The table holds calculated formation energy and band gap of 16 crystals of space group I4mm that contain tin. Method: r2SCAN. Program: VASP 6.6.1.

| crystal | formation energy (eV/atom) | band gap (eV) |
|---|---|---|
| Ca3HfSnO7 | -3.024 | 3.846 |
| Ti2SnPbO6 | -2.545 | 1.387 |
| Hf2TiSnPb4O12 | -2.476 | 2.884 |
| HfSnPb2O6 | -2.240 | 2.891 |
| Ba4Ti3SnS12 | -1.708 | 0.213 |
| Cs2SnPbBrCl5 | -1.660 | 1.567 |
| Cs2SnBr5Cl | -1.605 | 1.906 |
| K2SnI4BrCl | -1.262 | 0.796 |
| HfTiSnN3 | -0.954 | 0.000 |
| CdCu2SnO4 | -0.858 | 0.000 |
| Ca4SnAs | -0.832 | 0.000 |
| LaRhSn3 | -0.703 | 0.000 |
| Cd2SnSe2S | -0.557 | 0.000 |
| Cd4SnTe2S3 | -0.482 | 0.000 |
| Cu2AuPdSn2 | -0.156 | 0.000 |
| InCuSn | 0.163 | 0.000 |

- The formation energy is highest for InCuSn (0.163 eV/atom) and lowest for Ca3HfSnO7 (-3.024 eV/atom).
- A higher formation energy mostly goes with a smaller band gap.
- HfSnPb2O6 does not follow this. Its formation energy is higher than that of Ti2SnPbO6, -2.240 eV/atom against -2.545 eV/atom. Yet its band gap is larger: 2.891 eV against 1.387 eV.
- The crystals that contain oxygen number 5. Their formation energy is -2.229 eV/atom on average, against -0.887 eV/atom for the others.